The table below lists the ionisation energy, minimum direct gap and electron affinity of 10 films with (001) faces that contain oxygen, which I calculated with LDA in CP2K 2026.2. The geometries used here come from an earlier relaxation with PBE, which is a different method.

| crystal | crystal structure | film | ionisation energy (eV) | minimum direct gap (eV) | electron affinity (eV) |
|---|---|---|---|---|---|
| MgTiO3(001) | C2/m | 17.8 Å | 8.389 | 2.045 | 6.34 |
| NaVO3(001) | C2/c | 5.6 Å | 7.486 | 3.064 | 4.44 |
| MgGeO3(001) | C2/m | 17.8 Å | 7.198 | 2.192 | 5.08 |
| Na2SO4(001) | Fddd | 12.5 Å | 7.140 | 4.428 | 2.72 |
| ScGaO3(001) | C2/m | 17.6 Å | 6.932 | 2.337 | 4.60 |
| TiO2(001) | I4_1/amd | 14.6 Å | 6.504 | 1.660 | 5.22 |
| ZrTiO4(001) | P2/c | 10.3 Å | 6.490 | 2.192 | 4.30 |
| ScAlO3(001) | C2/m | 19.2 Å | 6.460 | 3.849 | 2.79 |
| ZrO2(001) | I4_1/amd | 5.4 Å | 6.219 | 3.516 | 2.88 |
| La2SO6(001) | C2/c | 8.1 Å | 5.205 | 4.233 | 1.15 |

If I compare two crystals from the table, the one with the larger minimum direct gap more often than not has the smaller electron affinity. Not every pair fits. For ScGaO3(001) and ZrTiO4(001) the minimum direct gap is 2.337 eV and 2.192 eV, the electron affinity 4.60 eV and 4.30 eV, so ScGaO3(001) has the larger electron affinity in spite of its larger minimum direct gap. The 3 crystals that contain titanium have a mean electron affinity of 5.29 eV, the others one of 3.38 eV.